## Table of minimum direct gap, mean nearest-neighbour distance and formation energy for crystals of space group F-43m

Listed are 16 crystals of space group F-43m with their minimum direct gap, mean nearest-neighbour distance and formation energy, as calculated in SIESTA with PBE.

| crystal | minimum direct gap (eV) | mean nearest-neighbour distance (Å) | formation energy (eV/atom) |
|---|---|---|---|
| BaSrHfTiO6 | 2.39 | 2.180 | -3.3291 |
| SrZrHfPbO6 | 3.06 | 2.253 | -2.9855 |
| Mg4HfSiO8 | 3.98 | 1.893 | -2.8665 |
| BaHfTiSnO6 | 2.45 | 2.180 | -2.8402 |
| Mg4TiSiO8 | 4.49 | 1.855 | -2.8371 |
| MgZnAl4O8 | 4.38 | 1.944 | -2.8196 |
| Mg4SiGeO8 | 3.41 | 1.845 | -2.5027 |
| CsKTeCl6 | 2.68 | 2.852 | -1.4591 |
| BaSrFeH6 | 1.22 | 1.872 | -0.5790 |
| BaCaFeH6 | 1.26 | 1.853 | -0.5494 |
| RbIO4 | 1.80 | 2.132 | -0.3643 |
| BaMgFeH6 | 1.43 | 1.827 | -0.3393 |
| KIO4 | 1.71 | 2.123 | -0.3178 |
| BaZnFeH6 | 1.40 | 1.814 | -0.1450 |
| NaLiSiH6 | 1.79 | 1.758 | -0.1413 |
| NaIO4 | 1.55 | 2.114 | -0.1342 |

In minimum direct gap, the table spanned 1.22 eV (BaSrFeH6) to 4.49 eV (Mg4TiSiO8). In most pairs of crystals, the one with the higher formation energy had the smaller minimum direct gap. Against this tendency, NaLiSiH6 had a higher formation energy than BaSrFeH6 (-0.1413 eV/atom and -0.5790 eV/atom) but a larger minimum direct gap (1.79 eV and 1.22 eV).